## Density of states near the Fermi level and density of crystals of space group P4/mmm that contain platinum

Calculated values of density of states near the Fermi level and density are given below for 8 crystals of space group P4/mmm that contain platinum. All were obtained with r2SCAN using the unnamed plane-wave code.

```
crystal,DOS within 0.2 eV of the Fermi level (states/eV per atom),density (g/cm³)
LiZnPt6,0.67,17.75
InPt5Pb,0.41,17.03
InPt5Si,0.39,16.69
HgPtTeSe,0.47,11.16
CdPtTeSe,0.32,9.59
ZnPtTeSe,0.28,9.53
Al5Ni2PtRu2,0.39,8.34
Al3Pt,0.31,7.51
```

Crystals with a higher density tend to have a higher density of states near the Fermi level as well. Against this trend, the density of states near the Fermi level of CdPtTeSe (0.32 states/eV per atom) is lower than that of Al5Ni2PtRu2 (0.39 states/eV per atom), even though the density of CdPtTeSe (9.59 g/cm³) is higher than that of Al5Ni2PtRu2 (8.34 g/cm³). The density ranges from 7.51 g/cm³ for Al3Pt to 17.75 g/cm³ for LiZnPt6.